Here we report the transverse speed of sound, density and Young's modulus for 11 crystals that contain palladium, all calculated with PET-OMat-S using UPET.

```
crystal             transverse speed of sound (km/s)  density (g/cm³)  Young's modulus (GPa)
In4CuPd (P4/mmm)                                 1.7              7.8                  57.78
TiFePd (Imma)                                    2.8              7.8                 163.96
Mn2NiPd (I4/mmm)                                 2.3              8.3                 120.18
Pd3PtSi3Ge (Cc)                                  2.5              9.0                 148.13
Ni3Pd3SiGe2 (Pm)                                 2.2              9.1                 124.98
NiPd2RuGe2 (P-4m2)                               2.0              9.7                 103.48
Fe2CoPd3 (Amm2)                                  2.2              9.9                 124.61
Pd5RuGe3 (Amm2)                                  1.9             10.2                 101.89
PdPt3Si4 (Cc)                                    2.4             10.9                 167.12
PdPt2IrSi4 (Pm)                                  2.7             11.1                 211.71
NiPdPtRu (Pmmm)                                  2.5             13.8                 234.23
```

The transverse speed of sound and the Young's modulus tend to rise together: a higher transverse speed of sound usually comes with a higher Young's modulus. Compare TiFePd with NiPdPtRu: TiFePd has a higher transverse speed of sound (2.8 km/s against 2.5 km/s), and still its Young's modulus is lower (163.96 GPa against 234.23 GPa). TiFePd has the highest transverse speed of sound in the table, at 2.8 km/s, and In4CuPd has the lowest, at 1.7 km/s. The mean transverse speed of sound is 2.5 km/s among the 4 crystals that contain platinum and 2.2 km/s among the others.